## Crystals of three elements and their band gap, elastic constant C44 and shear modulus

For 8 crystals of three elements, the table gives the band gap, elastic constant C44 and shear modulus. These values come from calculations with PBEsol, carried out in GPAW.

```
crystal          structure  band gap (eV)  C44 (GPa)  shear modulus (GPa)
Ba4Sb2O             I4/mmm           0.53         18                22.15
WSiGe                 I4mm           0.00        178               167.47
LaAlHg2            Heusler           0.00          6                 7.28
WSiC2                 P3m1           0.00         72               110.31
Zn3CdS4              P-43m           1.72         40                28.75
MnAl2Mo3              P4mm           0.00         97               100.01
TiTaSi2               R-3m           0.00        107                48.15
CsNbO3    cubic perovskite           1.30        114               119.75
```

There is a tendency here: where the elastic constant C44 is higher, the shear modulus is mostly higher as well. The tendency does not always hold. For TiTaSi2 the elastic constant C44 is 107 GPa, for WSiC2 it is 72 GPa. The shear modulus of TiTaSi2 is 48.15 GPa, which is lower than the 110.31 GPa of WSiC2. Of all the crystals listed, WSiGe has the highest elastic constant C44 (178 GPa) and LaAlHg2 the lowest (6 GPa). Among the crystals, 3 contain silicon. Their mean elastic constant C44 is 119 GPa, whereas that of the others is 55 GPa.